### Crystals that contain bromine and their calculated static permittivity, shear modulus, Poisson's ratio and bulk modulus

This table reports calculated static permittivity, shear modulus, Poisson's ratio and bulk modulus for 13 crystals that contain bromine. The calculations used PBE+D3(BJ) in VASP.

| crystal | static relative permittivity | shear modulus (GPa) | Poisson's ratio | bulk modulus (GPa) |
|---|---|---|---|---|
| Be2BrCl3 (Cm) | 3.71 | 6.69 | 0.246 | 11 |
| BeBrCl (Ima2) | 3.83 | 7.07 | 0.232 | 11 |
| BeBr2 (Ibam) | 4.09 | 6.82 | 0.237 | 11 |
| Mg2BrCl3 (Cm) | 5.60 | 12.59 | 0.252 | 21 |
| Au2BrCl (I-4m2) | 6.00 | 3.05 | 0.424 | 19 |
| Mg4I5Br3 (Cm) | 7.03 | 10.24 | 0.259 | 18 |
| CdBr2 (R-3m) | 8.11 | 9.40 | 0.295 | 20 |
| MgZnBr4 (P2/m) | 8.54 | 11.46 | 0.276 | 22 |
| ZnSnBr6 (R3) | 8.78 | 8.38 | 0.266 | 15 |
| ZnGeBr6 (R3) | 9.68 | 8.80 | 0.274 | 17 |
| NbAlBr2N2 (Pm) | 16.82 | 23.14 | 0.319 | 56 |
| ZrAsBr (P3m1) | 23.25 | 20.99 | 0.223 | 31 |
| BiSbBr2O2 (Imma) | 58.17 | 24.23 | 0.250 | 40 |

With 58.17, BiSbBr2O2 shows the highest static permittivity of the crystals listed, whereas Be2BrCl3 shows the lowest static permittivity, 3.71. Crystals with a higher static permittivity tend to have a higher bulk modulus. ZnSnBr6 and Mg2BrCl3 depart from this tendency. ZnSnBr6 has the higher static permittivity (8.78 against 5.60), yet its bulk modulus (15 GPa) is lower than that of Mg2BrCl3 (21 GPa).